### Results for crystals of space group P3m1 that contain nitrogen: effective hole mass, effective electron mass and band gap

We computed effective hole mass, effective electron mass and band gap with LDA in CP2K 2026.2 for 7 crystals of space group P3m1 that contain nitrogen, and the table gives the results. The crystal structures had been relaxed beforehand, using PBEsol.

```
crystal    hole mass (mₑ)  electron mass (mₑ)  band gap (eV)
AlGa2BN4             0.61                 0.3          2.954
ScGa4BN6             0.71                 0.3          2.265
YGa4BN6              1.14                 0.2          1.632
Ga2InN3              0.31                 0.1          0.357
YAl3Ga2N6            0.88                 0.3          2.171
Ga4InBN6             0.58                 0.2          0.875
Ga3AlN4              0.53                 0.2          2.325
```

Of all entries, AlGa2BN4 has the largest band gap, at 2.954 eV, and Ga2InN3 the smallest, at 0.357 eV. There is a clear tendency in the table for a larger effective electron mass to come with a larger band gap.

The tendency does not hold for YAl3Ga2N6 compared with Ga3AlN4. Although the effective electron mass of YAl3Ga2N6 is larger, at 0.3 mₑ against 0.2 mₑ, its band gap of 2.171 eV is smaller than the 2.325 eV of Ga3AlN4. A mean band gap of 2.483 eV holds for the 3 crystals that contain aluminium, while the rest average 1.282 eV.